For 8 crystals of space group Fm-3m the table gives densities. The numbers were calculated with PBE, run in VASP. The mean atomic mass column comes from the formula alone, not from the calculations.

| crystal | mean atomic mass (u) | density (g/cm³) |
|---|---|---|
| Ir | 192 | 18.39 |
| Sc3GeBi6 | 146 | 7.26 |
| ZnSb3 | 108 | 7.09 |
| Sr | 88 | 2.06 |
| WF3 | 60 | 10.11 |
| HfCl7 | 53 | 4.53 |
| K | 39 | 0.74 |
| B | 11 | 2.75 |

Crystals with a higher mean atomic mass tend to have a higher density as well, though not in every case. Compare ZnSb3 and WF3. The mean atomic mass of ZnSb3 is higher (108 u against 60 u), but its density is lower (7.09 g/cm³ against 10.11 g/cm³). ZnSb3 is less dense than WF3 despite its heavier atoms because they take up more room, 25.2 Å³ per atom against 9.9 Å³. Density is mean atomic mass divided by volume per atom, so the larger volume explains it. Compare Sr with HfCl7 as well. The mean atomic mass is higher for Sr, 88 u against 53 u, yet the density of Sr is lower: 2.06 g/cm³ against 4.53 g/cm³ for HfCl7. Take the ratio that defines density, mean atomic mass over volume per atom. Sr has the heavier atoms, but its volume per atom is 70.6 Å³, against 19.6 Å³ for HfCl7. That is why Sr comes out as the less dense crystal. The density spans from K, at 0.74 g/cm³, to Ir, at 18.39 g/cm³.